Crystals of two elements: calculated transverse speed of sound, linear thermal expansion coefficient at 300 K, longitudinal speed of sound and bulk modulus

Using VASP 6.6.1 with PBEsol, we computed the transverse speed of sound, linear thermal expansion coefficient at 300 K, longitudinal speed of sound and bulk modulus of 10 crystals of two elements, and the table reports the results.

<table>
<tr><th>crystal</th><th>transverse speed of sound (km/s)</th><th>linear thermal expansion at 300 K (×10⁻⁶/K)</th><th>longitudinal speed of sound (km/s)</th><th>bulk modulus (GPa)</th></tr>
<tr><td>CaLa3 (Cu3Au type)</td><td>1.671</td><td>9.6</td><td>2.928</td><td>26</td></tr>
<tr><td>LaBr3 (P6_3/m)</td><td>1.776</td><td>19.1</td><td>3.205</td><td>32</td></tr>
<tr><td>CuW (P4/nmm)</td><td>2.173</td><td>8.4</td><td>4.649</td><td>227</td></tr>
<tr><td>NbPt2 (Immm)</td><td>2.685</td><td>7.5</td><td>5.059</td><td>275</td></tr>
<tr><td>Ni4W (I4/m)</td><td>2.948</td><td>8.4</td><td>5.746</td><td>264</td></tr>
<tr><td>ScRh3 (Cu3Au type)</td><td>3.042</td><td>9.3</td><td>5.778</td><td>213</td></tr>
<tr><td>SnO2 (Pa-3)</td><td>3.755</td><td>5.2</td><td>6.865</td><td>212</td></tr>
<tr><td>Al3Ru2 (I4/mmm)</td><td>4.036</td><td>8.1</td><td>7.010</td><td>191</td></tr>
<tr><td>ScAl2 (cubic Laves)</td><td>4.890</td><td>11.6</td><td>7.875</td><td>93</td></tr>
<tr><td>NbO (Pm-3m)</td><td>4.689</td><td>5.0</td><td>8.072</td><td>265</td></tr>
</table>

As a rule, though not without exceptions, the crystals with the higher transverse speeds of sound also show the higher longitudinal speeds of sound. ScAl2 runs against this trend. Its transverse speed of sound is higher than that of NbO (4.890 km/s against 4.689 km/s), yet its longitudinal speed of sound is lower (7.875 km/s against 8.072 km/s). The highest longitudinal speed of sound in the table belongs to NbO (8.072 km/s), and the lowest to CaLa3 (2.928 km/s).